Notes on net spin moment per atom and work function of films with (110) faces

For 6 films with (110) faces I calculated the net spin moment per atom and work function with PBE, using SIESTA. The results are in the table. The structures were relaxed beforehand with LDA, not with the method used here.

<table>
<tr><th>crystal</th><th>crystal structure</th><th>film</th><th>net moment per atom (μB)</th><th>work function (eV)</th></tr>
<tr><td>Fe2Hg3Pd5(110)</td><td>–</td><td>11 Å, Fe at the surface</td><td>0.734</td><td>4.25</td></tr>
<tr><td>Fe3NiB2(110)</td><td>Fmm2</td><td>5.3 Å</td><td>1.083</td><td>4.27</td></tr>
<tr><td>MnCo2Si(110)</td><td>Heusler</td><td>3.9 Å</td><td>1.098</td><td>4.49</td></tr>
<tr><td>FeCoNiPt(110)</td><td>P4mm</td><td>7.3 Å</td><td>1.453</td><td>4.65</td></tr>
<tr><td>MnIr(110)</td><td>P4/mmm</td><td>3.7 Å</td><td>1.707</td><td>4.66</td></tr>
<tr><td>Fe2CoNi(110)</td><td>P4/mmm</td><td>3.4 Å</td><td>2.013</td><td>4.32</td></tr>
</table>

As a rule in this table, a larger net spin moment per atom goes together with a larger work function. An exception is Fe2CoNi(110): its net spin moment per atom is larger than that of FeCoNiPt(110) (2.013 μB against 1.453 μB), yet its work function is smaller (4.32 eV against 4.65 eV). The net spin moment per atom ranges from 0.734 μB for Fe2Hg3Pd5(110) to 2.013 μB for Fe2CoNi(110).